This table lists lattice parameter a and minimum optical phonon frequency for 17 crystals with the Heusler structure that contain gold. All values were calculated with MACE-MPA-0 in MACE 0.3.16.

```
crystal   a (Å)  min. optical phonon at Γ (cm⁻¹)
AlCu2Au  6.0910                           144.33
Ni2AuGe  6.0046                           123.89
Ni2AuSn  6.1833                           115.61
Zn2NiAu  6.1053                           104.48
Ni2AuSb  6.2299                           103.72
Ni2AuPb  6.3166                            95.49
Zn2AgAu  6.3585                            84.59
Mg2AuAs  6.7254                            82.99
Au2PdSn  6.6754                            81.29
InAg2Au  6.7220                            80.51
Ca2AuAs  7.2746                            77.84
NiAu2Sn  6.5193                            73.36
HfAu2Sn  6.8875                            65.71
YInAu2   7.0209                            59.64
YTlAu2   7.1095                            57.90
Ba2AuAs  8.0811                            49.36
Sc2AgAu  6.8465                            41.10
```

Where the lattice parameter a is larger, the minimum optical phonon frequency is usually lower. Ca2AuAs and Sc2AgAu run against this tendency. The lattice parameter a of Ca2AuAs is larger, at 7.2746 Å against 6.8465 Å. Yet its minimum optical phonon frequency is higher, at 77.84 cm⁻¹ against 41.10 cm⁻¹. The series Ni2AuGe 6.0046 Å, Ni2AuSn 6.1833 Å, Ni2AuPb 6.3166 Å replaces one element by the next one down its group. Each step raises the lattice parameter a.